The table lists the density and band gap of 13 crystals of space group Fm-3m, calculated with PBEsol in Quantum ESPRESSO.

| crystal | density (g/cm³) | band gap (eV) |
|---|---|---|
| K2CuSbI6 | 4.50 | 0.0 |
| Sr2ZrNbO6 | 5.61 | 0.0 |
| FeW3 | 17.29 | 0.0 |
| TaMo3 | 12.30 | 0.0 |
| ZrC12 | 4.31 | 0.0 |
| Ba2NiMoS6 | 5.02 | 0.0 |
| Sr2AlBiO6 | 6.72 | 0.2 |
| NaLiTa2O6 | 6.63 | 2.3 |
| Sr2OsH6 | 5.75 | 2.3 |
| Ba2TaBiO6 | 8.03 | 2.6 |
| Ba2ScNbO6 | 6.13 | 2.7 |
| Ca2TiSnO6 | 4.68 | 3.3 |
| BiF3 | 9.56 | 4.1 |

No clear trend connects density with band gap in this table. With 6.72 g/cm³ and 6.63 g/cm³, Sr2AlBiO6 and NaLiTa2O6 are close in density, while their band gap is clearly apart (0.2 eV and 2.3 eV). The highest density belongs to FeW3 at 17.29 g/cm³, the lowest density to ZrC12 at 4.31 g/cm³.